## Density of states near the Fermi level and volume per atom calculated for crystals that contain iodine

The table lists the density of states near the Fermi level and volume per atom of 13 crystals that contain iodine, as calculated with PBE in GPAW. No calculation is required for the mean atomic mass, which is determined by the formula.

```
crystal    structure  DOS within 0.2 eV of the Fermi level (states/eV per atom)  mean atomic mass (u)  volume per atom (Å³)
Ni2PI          P-6m2                                                       0.82                  68.8                  17.2
Cs2AlAuI6     P4/mmm                                                       0.10                 125.1                  41.0
NiPtAsI         P3m1                                                       0.62                 113.9                  20.2
CaNiPI           R3m                                                       0.82                  64.2                  27.5
CsCuI3      P6_3/mmc                                                       0.91                 115.4                  38.9
MnNiPI          P3m1                                                       0.51                  67.9                  18.5
Pb2IN           R-3m                                                       0.14                 138.8                  26.3
VHI         P6_3/mmc                                                       1.24                  59.6                  23.8
Ni2AsI         P-6m2                                                       0.68                  79.8                  18.2
In4Se2SI          Cm                                                       0.50                  97.0                  32.2
Cs2TlAuI6     P4/mmm                                                       0.33                 142.9                  45.4
Ba2SbI        P4/mmm                                                       0.16                 130.8                  44.9
Sc2PI3        P4/mmm                                                       0.46                  83.6                  30.3
```

Crystals with a higher mean atomic mass tend to have a lower density of states near the Fermi level. Against this trend, the density of states near the Fermi level of CsCuI3 (0.91 states/eV per atom) is higher than that of MnNiPI (0.51 states/eV per atom), even though the mean atomic mass of CsCuI3 (115.4 u) is higher than that of MnNiPI (67.9 u). The highest density of states near the Fermi level in the table is found for VHI (1.24 states/eV per atom), the lowest for Cs2AlAuI6 (0.10 states/eV per atom). Such calculations give no indication of whether every one of these crystals can be made, and some of them exist only on paper.